**Net spin moments per atom for crystals of four elements**

This table holds calculated net spin moments per atom of 9 crystals of four elements. Method: r2SCAN, program: VASP. All geometries come from an earlier relaxation with PBE+U. The mean atomic mass follows directly from the composition and was not calculated.

```
crystal     structure  mean atomic mass (u)  net moment per atom (μB)
ScV3CdO8       Cmc2_1                    34                     0.000
NaFeCuO2         Pnma                    35                     0.800
V3Ga2InO9        P2_1                    37                     0.400
InCoCu2F7        Imma                    39                     0.273
Sr4FeRuO8        Cmmm                    45                     0.000
Cs2MnGe3O9     P6_3/m                    46                     0.000
La2NiGeO6         R-3                    51                     0.000
BaLaFe2O5        Pmma                    52                     0.068
CsVRe2O8        P-3m1                    57                     0.325
```

No clear trend links the mean atomic mass to the net spin moment per atom in these crystals.